**Calculated density, transverse speed of sound and Poisson's ratio of crystals that contain germanium**

This table collects calculated density, transverse speed of sound and Poisson's ratio for 17 crystals that contain germanium, obtained with GFN1-xTB in tblite. These results do not establish that every crystal listed can be synthesised. Some of the crystals are known only from calculations.

```
crystal            density (g/cm³)  transverse speed of sound (km/s)  Poisson's ratio
Co2Ni2Si3Ge (Pm)             6.295                              2.81           0.3253
Si3Ge2PbC6 (P31m)            5.679                              4.34           0.2457
Si3Ge2PbC2 (Cmm2)            5.535                              2.93           0.3040
SiGe7Sn4 (P3m1)              5.248                              1.75           0.3868
Ge4C (I-4m2)                 5.225                              2.90           0.2929
Ge9Sn (Imm2)                 5.132                              2.48           0.3024
Si3Ge6Sn5 (R3m)              4.949                              1.95           0.3645
SiGe8Sn (Cm)                 4.889                              2.58           0.2994
Si3Ge5Sn4 (Cm)               4.886                              2.29           0.3320
Si3Ge4Sn3 (R3m)              4.660                              2.25           0.3334
Si2Ge5C (P-42m)              4.313                              2.95           0.3067
Ti4GeC3 (P-43m)              4.149                              2.32           0.4030
Si2GeSn (P31m)               4.143                              2.78           0.3179
Si4Ge5Sn (Imm2)              4.128                              2.94           0.2950
Si5Ge6Sn (P3m1)              4.032                              2.89           0.2984
Si3Ge2Sn (Cm)                3.998                              2.97           0.2972
Si5Ge3 (P-43m)               3.257                              3.56           0.2778
```

- Among these crystals, the transverse speed of sound is highest for Si3Ge2PbC6 (4.34 km/s) and lowest for SiGe7Sn4 (1.75 km/s).
- A higher transverse speed of sound mostly goes with a lower Poisson's ratio in this table.
- Si2Ge5C and Si5Ge6Sn are one exception to this tendency: Si2Ge5C has the higher transverse speed of sound (2.95 km/s against 2.89 km/s), yet its Poisson's ratio is higher (0.3067 against 0.2984).
- For the 10 crystals that contain tin, the mean transverse speed of sound is 2.49 km/s, against 3.12 km/s for the rest.
- A similar transverse speed of sound does not imply a similar Poisson's ratio: Si3Ge5Sn4 and Ti4GeC3 have transverse speeds of sound of 2.29 km/s and 2.32 km/s but Poisson's ratios of 0.3320 and 0.4030.